Calculations with r2SCAN in VASP 6.6.1 were performed for 17 crystals that contain barium, and the resulting volume per atom and formation energy are collected in the table below. The values of the mean atomic mass follow directly from the chemical formula and are not calculated results.

```json
[
  {"crystal": "BaAl2SnO6 (P4/mmm)", "mean atomic mass (u)": 40.6, "volume per atom (Å³)": 10.663, "formation energy (eV/atom)": -2.497},
  {"crystal": "BaSc2HfO6 (P4/mmm)", "mean atomic mass (u)": 50.2, "volume per atom (Å³)": 12.883, "formation energy (eV/atom)": -3.164},
  {"crystal": "Ba2ZnWO6 (Fm-3m)", "mean atomic mass (u)": 62.0, "volume per atom (Å³)": 13.474, "formation energy (eV/atom)": -2.734},
  {"crystal": "BaCaScTaO6 (F-43m)", "mean atomic mass (u)": 49.9, "volume per atom (Å³)": 13.494, "formation energy (eV/atom)": -3.454},
  {"crystal": "Ba2CuWO6 (I4/mmm)", "mean atomic mass (u)": 61.8, "volume per atom (Å³)": 13.545, "formation energy (eV/atom)": -2.497},
  {"crystal": "BaCaZrHfO6 (I-4)", "mean atomic mass (u)": 54.3, "volume per atom (Å³)": 13.805, "formation energy (eV/atom)": -3.650},
  {"crystal": "BaSrHfSnO6 (R-3m)", "mean atomic mass (u)": 61.8, "volume per atom (Å³)": 13.972, "formation energy (eV/atom)": -3.122},
  {"crystal": "BaSrZrHfO6 (C2/c)", "mean atomic mass (u)": 59.1, "volume per atom (Å³)": 14.236, "formation energy (eV/atom)": -3.688},
  {"crystal": "BaTiF6 (P2/m)", "mean atomic mass (u)": 37.4, "volume per atom (Å³)": 15.158, "formation energy (eV/atom)": -3.482},
  {"crystal": "BaPtO3 (P6_3mc)", "mean atomic mass (u)": 76.1, "volume per atom (Å³)": 15.686, "formation energy (eV/atom)": -1.745},
  {"crystal": "BaCaF4 (R-3m)", "mean atomic mass (u)": 42.2, "volume per atom (Å³)": 16.752, "formation energy (eV/atom)": -4.145},
  {"crystal": "BaPdPb2O4 (I4/mmm)", "mean atomic mass (u)": 90.3, "volume per atom (Å³)": 16.798, "formation energy (eV/atom)": -1.302},
  {"crystal": "BaPbF4 (R-3m)", "mean atomic mass (u)": 70.1, "volume per atom (Å³)": 18.399, "formation energy (eV/atom)": -3.396},
  {"crystal": "Ba3Zr2S7 (I4/mmm)", "mean atomic mass (u)": 68.2, "volume per atom (Å³)": 26.920, "formation energy (eV/atom)": -2.196},
  {"crystal": "Ba2ScNbSe6 (Fm-3m)", "mean atomic mass (u)": 88.6, "volume per atom (Å³)": 27.737, "formation energy (eV/atom)": -1.687},
  {"crystal": "Ba3Al3SiGe2 (R32)", "mean atomic mass (u)": 74.0, "volume per atom (Å³)": 28.205, "formation energy (eV/atom)": -0.538},
  {"crystal": "Ba3Se2S (Immm)", "mean atomic mass (u)": 100.3, "volume per atom (Å³)": 35.471, "formation energy (eV/atom)": -2.398}
]
```

- Ba3Se2S is found to have the largest volume per atom in the table (35.471 Å³), while BaAl2SnO6 has the smallest (10.663 Å³).
- As a rule, the crystals with the higher mean atomic mass are also those with the larger volume per atom.
- An exception is found in Ba2ZnWO6 and BaCaF4: Ba2ZnWO6 has the higher mean atomic mass of the two (62.0 u against 42.2 u), yet its volume per atom is smaller than that of BaCaF4 (13.474 Å³ against 16.752 Å³).
- BaSc2HfO6 and BaTiF6 constitute a further counterexample. The higher mean atomic mass is obtained for BaSc2HfO6, at 50.2 u compared with 37.4 u for BaTiF6. Nevertheless, the volume per atom of BaSc2HfO6 (12.883 Å³) is smaller than the 15.158 Å³ calculated for BaTiF6.
- BaPdPb2O4 and Ba2ScNbSe6 have nearly the same mean atomic mass (90.3 u and 88.6 u), but clearly different values of the volume per atom (16.798 Å³ and 27.737 Å³).
- The mean volume per atom is 13.856 Å³ among the 10 crystals that contain oxygen and 24.092 Å³ among those that do not.